For 8 crystals that contain nickel, the maximum atomic spin moment and maximum atomic orbital moment were calculated with PBEsol+SOC using VASP 6.6.1, and the results are collected in the following table. The crystal structures were relaxed beforehand with a different method, PBEsol.

| crystal | structure | max. spin moment of an atom (μB) | max. orbital moment of an atom (μB) |
|---|---|---|---|
| Mn3Ni7PdPt | Pmmm | 3.3 | 0.029 |
| CoNi | P4/mmm | 1.6 | 0.081 |
| NiF3 | R-3 | 1.2 | 0.091 |
| Al7Co3Ni2Pt2 | P2/m | 0.5 | 0.022 |
| Ni2Pd | CdI2 type | 0.7 | 0.066 |
| MnAlNiIr | Pmmm | 3.4 | 0.033 |
| CoNi | P4/nmm | 1.6 | 0.070 |
| Co3Ni7PdPt | Pmmm | 1.7 | 0.105 |

Of all the entries, Al7Co3Ni2Pt2 shows the smallest maximum atomic spin moment and MnAlNiIr the largest, with values of 0.5 μB and 3.4 μB respectively. No clear connection between the maximum atomic orbital moment and the maximum atomic spin moment can be seen among these crystals.